### Table of lattice parameter a, formation energy and density for crystals of space group I4/mmm that contain nitrogen

For each of 20 crystals of space group I4/mmm that contain nitrogen, the file records the lattice parameter a, formation energy and density as calculated with PBE using CP2K.

```
crystal     a (Å)  formation energy (eV/atom)  density (g/cm³)
Sr2TiN2Cl2  4.137                      -1.700              4.0
Sc3Al2N5    3.119                      -1.629              4.1
YSc4N5      3.267                      -1.903              4.6
Y2Al3N5     3.282                      -1.212              4.7
YSc2N3      3.309                      -1.868              4.8
Y2Sc3N5     3.331                      -1.858              4.9
Y2ScAlN4    4.703                      -1.435              5.0
Sc2GaN3     3.159                      -1.296              5.0
Sc4InN5     3.219                      -1.504              5.1
Sc2GaInN4   4.534                      -0.844              5.9
Ti2NbCN2    3.081                      -1.320              6.2
Y2Ga3N5     3.362                      -0.634              6.2
ZrCr2N3     3.103                      -0.934              6.4
Zr3CN2      3.268                      -1.576              7.0
Hf2N2O      3.963                      -2.371              7.8
Hf4TiN5     3.166                      -1.849             12.3
Hf4NbN5     3.183                      -1.716             12.7
Hf4RuN5     3.176                      -1.461             13.0
Hf4WN5      3.161                      -1.496             14.3
W4N3        4.231                      -0.016             16.6
```

- Of the crystals listed, Ti2NbCN2 has the smallest lattice parameter a (3.081 Å) and Y2ScAlN4 the largest (4.703 Å).
- There is no discernible trend connecting lattice parameter a with density in this set.
- Sc3Al2N5 and Hf4WN5 have nearly the same lattice parameter a (3.119 Å and 3.161 Å) but clearly different values of density (4.1 g/cm³ and 14.3 g/cm³).